# Crystals of three elements, calculated elastic constant C11, maximum zone-centre phonon frequency without LO shift and Young's modulus

Listed here are 17 crystals of three elements with their elastic constant C11, maximum zone-centre phonon frequency without LO shift and Young's modulus. I obtained every value from MACE-MPA-0+D3(BJ) calculations run in MACE.

```
crystal     structure  C11 (GPa)  max. phonon at Γ, no LO shift (cm⁻¹)  Young's modulus (GPa)
Al5Sb2As3         R3m     118.00                                361.46                   77.9
CdHg4S5         I-4m2      80.09                                264.07                   35.6
LuYO3            P3m1     276.35                                504.11                  152.6
LiInO2           R-3m     230.85                                489.47                  132.9
Bi4Sb2Se3       P-3m1      72.72                                144.57                   42.1
Ce2SnO6         P-3m1     264.48                                531.58                  179.3
Zn2PbI6           R3m      36.46                                151.60                   21.5
GaBi3O6            R3     159.58                                564.04                   49.0
Mg4ZnO5        I4/mmm     319.22                                577.07                  269.0
LuYO3             R32     270.45                                588.08                  180.6
HfCdCl6            R3      32.62                                312.05                   18.9
Sn5SeS9          P3m1     134.09                                350.70                   61.2
In6SbAs5         P3m1      85.70                                220.98                   49.8
Zr2Hf3Se10      P-3m1     111.68                                231.03                   58.5
GeSn4Se10       P-3m1      89.65                                226.23                   38.2
Sc2CdO4        spinel     182.10                                622.38                  136.6
Sr2SiO4        I4/mmm     227.15                                603.52                  215.5
```

The maximum zone-centre phonon frequency without LO shift is highest for Sc2CdO4 and lowest for Bi4Sb2Se3. On the whole, the maximum zone-centre phonon frequency without LO shift rises with the elastic constant C11, though not for every pair.

LuYO3 (P3m1) and Sc2CdO4 go against this: LuYO3 (P3m1) has the higher elastic constant C11 of the two (276.35 GPa against 182.10 GPa), yet its maximum zone-centre phonon frequency without LO shift is lower (504.11 cm⁻¹ against 622.38 cm⁻¹). I see the same kind of exception when comparing In6SbAs5 with HfCdCl6. The elastic constant C11 of In6SbAs5 is higher, 85.70 GPa against 32.62 GPa, yet the maximum zone-centre phonon frequency without LO shift of In6SbAs5 is lower, 220.98 cm⁻¹ against 312.05 cm⁻¹ for HfCdCl6.